# Gap between filled and empty levels, maximum shift of a host atom, outward shift of the neighbours and defect formation energy computed for a set of point defects in crystals that contain gallium

The table lists the gap between filled and empty levels, maximum shift of a host atom, outward shift of the neighbours and defect formation energy of 11 point defects in crystals that contain gallium, calculated with r2SCAN in VASP.

\begin{tabular}{lrrrrrr}
\hline
crystal & crystal structure & defect & gap between filled and empty levels (eV) & max. shift of a host atom (Å) & mean outward shift of neighbours (Å) & defect formation energy (eV) \\
\hline
AlGa5As2N4 & P3m1 & As vacancy (next to 3 Al and 1 Ga), cell of 35 atoms & 0.000 & 0.48 & -0.372 & -0.31 \\
AlGaSbAs & P3m1 & As-on-Sb antisite, cell of 36 atoms & 0.000 & 0.14 & -0.141 & -0.76 \\
Al2Ga3InP6 & Pmm2 & P vacancy (site 6 of 6), cell of 23 atoms & 0.000 & 0.74 & -0.120 & 3.91 \\
Ga4In2As3P3 & Cm & As-on-In antisite (next to 2 As and 2 P), cell of 24 atoms & 0.035 & 0.22 & -0.011 & 1.90 \\
Al2Ga6AsP7 & P3m1 & P-on-Ga antisite (site 2 of 6), cell of 48 atoms & 0.408 & 0.05 & 0.047 & 3.05 \\
YSc4GaN6 & P2/m & N vacancy (site 1 of 4), cell of 23 atoms & 0.000 & 0.18 & 0.070 & 3.07 \\
Al2Ga2InN5 & R3m & N vacancy (next to 4 Al), cell of 29 atoms & 0.000 & 0.11 & 0.071 & 5.96 \\
AlGaIn2Sb4 & P-4m2 & In-on-Ga antisite, cell of 32 atoms & 0.507 & 0.13 & 0.124 & -0.06 \\
GaB2As3 & Imm2 & As-on-Ga antisite, cell of 30 atoms & 0.265 & 0.20 & 0.136 & 2.49 \\
Ga3Sb2As & I-4m2 & Sb-on-Ga antisite (next to 4 Sb), cell of 30 atoms & 0.058 & 0.26 & 0.264 & 2.28 \\
LiGaS2 & Pna2\_1 & Li-on-S antisite (site 1 of 2), cell of 32 atoms & 0.567 & 2.24 & 0.359 & 2.54 \\
\hline
\end{tabular}

Most crystals with a larger outward shift of the neighbours also show a larger gap between filled and empty levels. An exception appears when the N vacancy in Al2Ga2InN5 is compared with the As-on-In antisite in Ga4In2As3P3. With an outward shift of the neighbours of 0.071 Å against −0.011 Å, the N vacancy in Al2Ga2InN5 has the larger outward shift of the neighbours, while its gap between filled and empty levels (0.000 eV) is smaller than that of the As-on-In antisite in Ga4In2As3P3 (0.035 eV). For the 3 crystals that contain nitrogen, the mean gap between filled and empty levels is 0.000 eV, against 0.230 eV for the rest. Every defect carries no charge. The reference for exchanged atoms is the pure elements.